**Data on crystals of space group P4mm that contain fluorine: lattice parameter a and band gap**

Listed here are 9 crystals of space group P4mm that contain fluorine together with their lattice parameter a and band gap, which were computed with PBEsol using VASP.

| crystal | a (Å) | band gap (eV) |
|---|---|---|
| ZrPbS2F2 | 3.6769 | 1.57 |
| Sr2Au2SeSF2 | 4.0851 | 0.28 |
| Ba2BrClF2 | 4.3978 | 4.93 |
| YbZrS2F2 | 3.6040 | 0.00 |
| BaZrS2F2 | 3.7611 | 0.20 |
| Ba2IBrF2 | 4.5299 | 4.18 |
| Sr2Cu2SeSF2 | 3.9598 | 1.49 |
| BaSrCu2S2F2 | 3.9695 | 1.66 |
| EuZrS2F2 | 3.6596 | 0.00 |

The lattice parameter a ranges from 3.6040 Å for YbZrS2F2 up to 4.5299 Å for Ba2IBrF2. There is a general tendency for the lattice parameter a to be larger in crystals whose band gap is larger. The tendency does not hold for every pair. ZrPbS2F2 has the larger band gap (1.57 eV against 0.28 eV for Sr2Au2SeSF2), yet its lattice parameter a of 3.6769 Å is smaller than that of Sr2Au2SeSF2, at 4.0851 Å. For the 4 crystals that contain zirconium, the mean lattice parameter a comes to 3.6754 Å, and for the others to 4.1884 Å. These results say nothing about whether each of the crystals can be made, and several exist only on paper.